Results for crystals of the Cu3Au type: shear modulus, longitudinal speed of sound and lattice parameter a

The table below lists the shear modulus, longitudinal speed of sound and lattice parameter a of 10 crystals of the Cu3Au type, calculated with PET-OMat-S in UPET.

| crystal | shear modulus (GPa) | longitudinal speed of sound (km/s) | a (Å) |
|---|---|---|---|
| AcLa3 | 10.15 | 2.251 | 5.377 |
| HfAg3 | 17.00 | 3.377 | 4.238 |
| CuAg3 | 25.18 | 3.625 | 4.031 |
| Fe3Pt | 38.39 | 4.002 | 3.738 |
| TiPt3 | 102.91 | 4.619 | 3.945 |
| TiPd3 | 85.67 | 5.283 | 3.923 |
| Ni3Ge | 87.68 | 5.809 | 3.568 |
| TiNi3 | 92.43 | 6.307 | 3.600 |
| YAl3 | 55.31 | 6.327 | 4.264 |
| Co3Mo | 119.99 | 6.362 | 3.581 |

The highest longitudinal speed of sound in the table belongs to Co3Mo and the lowest longitudinal speed of sound to AcLa3. If you compare the longitudinal speed of sound and the shear modulus column, you will see that a higher longitudinal speed of sound mostly goes with a higher shear modulus. YAl3 and TiPt3 go against this tendency. The longitudinal speed of sound is 6.327 km/s for YAl3 and 4.619 km/s for TiPt3, so it is higher for YAl3, but the shear modulus of YAl3 is lower: 55.31 GPa compared with 102.91 GPa. Look at the series TiNi3 6.307 km/s, TiPd3 5.283 km/s, TiPt3 4.619 km/s. One element goes down its group from left to right, and the longitudinal speed of sound decreases every time.